**Computed values of formation energy, mean nearest-neighbour distance, density of states near the Fermi level and Fermi velocity for crystals that contain palladium**

The table lists the formation energy, mean nearest-neighbour distance, density of states near the Fermi level and Fermi velocity of 14 crystals that contain palladium, calculated with TM in VASP.

| crystal | structure | formation energy (eV/atom) | mean nearest-neighbour distance (Å) | DOS within 0.2 eV of the Fermi level (states/eV per atom) | mean Fermi velocity (×10⁵ m/s) |
|---|---|---|---|---|---|
| FePd3 | Cu3Au type | −0.09 | 2.71 | 0.8 | 3.28 |
| Pd2W | I4/mmm | 0.10 | 2.70 | 0.7 | 1.94 |
| AlPd3 | Cu3Au type | −0.58 | 2.73 | 0.8 | 3.47 |
| CoPdO2 | R-3m | −0.98 | 1.93 | 0.2 | 5.54 |
| NbPd2 | I4/mmm | −0.36 | 2.74 | 0.7 | 3.27 |
| PdPtSi | half-Heusler | −0.67 | 2.45 | 0.5 | 6.19 |
| AuPd2Sn | P4/mmm | −0.44 | 2.83 | 0.6 | 4.63 |
| HfPd3 | Cu3Au type | −0.85 | 2.80 | 0.2 | 3.48 |
| CuPd2Sn | P4/mmm | −0.45 | 2.76 | 0.4 | 6.82 |
| NiPdO2 | R-3m | −0.73 | 1.95 | 0.6 | 2.97 |
| CuPdO2 | R-3m | −0.46 | 1.96 | 0.8 | 2.88 |
| AlCuPd2 | P4/mmm | −0.60 | 2.62 | 0.2 | 7.07 |
| TaPd2 | I4/mmm | −0.41 | 2.73 | 0.5 | 3.96 |
| Pd2Mo | I4/mmm | 0.06 | 2.70 | 0.9 | 2.04 |

Of the crystals listed, AlCuPd2 has the highest Fermi velocity (7.07 ×10⁵ m/s) and Pd2W the lowest (1.94 ×10⁵ m/s). In general, the Fermi velocity is lower where the density of states near the Fermi level is higher. PdPtSi departs from this tendency: its density of states near the Fermi level is higher than that of HfPd3 (0.5 states/eV per atom against 0.2 states/eV per atom), yet its Fermi velocity is higher (6.19 ×10⁵ m/s against 3.48 ×10⁵ m/s). Among the crystals, the 3 that contain copper average 5.59 ×10⁵ m/s in Fermi velocity, against 3.71 ×10⁵ m/s for the remainder.